For 9 films that contain tungsten, I calculated the surface energy, density of states near the Fermi level, work function and mean nearest-neighbour distance with LDA in VASP 6.6.1, and the results are in the table below.

| crystal | crystal structure | film | surface energy (J/m²) | DOS within 0.2 eV of the Fermi level (states/eV per atom) | work function (eV) | mean nearest-neighbour distance (Å) |
|---|---|---|---|---|---|---|
| Al5W(10-10) | P6_322 | 12.6 Å | 2.3 | 0.346 | 4.3 | 2.6614 |
| W2MoSi5Ge(010) | Fmm2 | 20.4 Å | 2.7 | 0.348 | 4.6 | 2.5498 |
| WSi2(110) | I4/mmm | 9.0 Å | 2.6 | 0.483 | 4.6 | 2.5136 |
| WMoSi4(100) | C2/m | 7.8 Å | 2.7 | 0.508 | 4.6 | 2.5176 |
| NbWB2(010) | Amm2 | 8.0 Å | 4.4 | 0.632 | 4.7 | 2.0511 |
| NbW(010) | Cmmm | 11.2 Å | 3.0 | 0.808 | 4.9 | 2.7202 |
| WP(100) | Pnma | 14.2 Å | 2.6 | 0.488 | 5.2 | 2.4391 |
| AgW2(001) | Fmmm | 6.9 Å | 4.1 | 0.907 | 5.8 | 2.6714 |
| VWO4(010) | Cmmm | 6.7 Å | 1.1 | 0.616 | 6.0 | 1.8736 |

On the whole, the work function rises with the density of states near the Fermi level in this table. Compare NbWB2(010) with WP(100). The density of states near the Fermi level of NbWB2(010) is higher (0.632 states/eV per atom against 0.488 states/eV per atom), and still its work function of 4.7 eV is smaller than that of WP(100), which is 5.2 eV. The 3 crystals that contain silicon have a mean density of states near the Fermi level of 0.446 states/eV per atom, and the others one of 0.633 states/eV per atom. Looking at density of states near the Fermi level, AgW2(001) comes out highest at 0.907 states/eV per atom and Al5W(10-10) lowest at 0.346 states/eV per atom.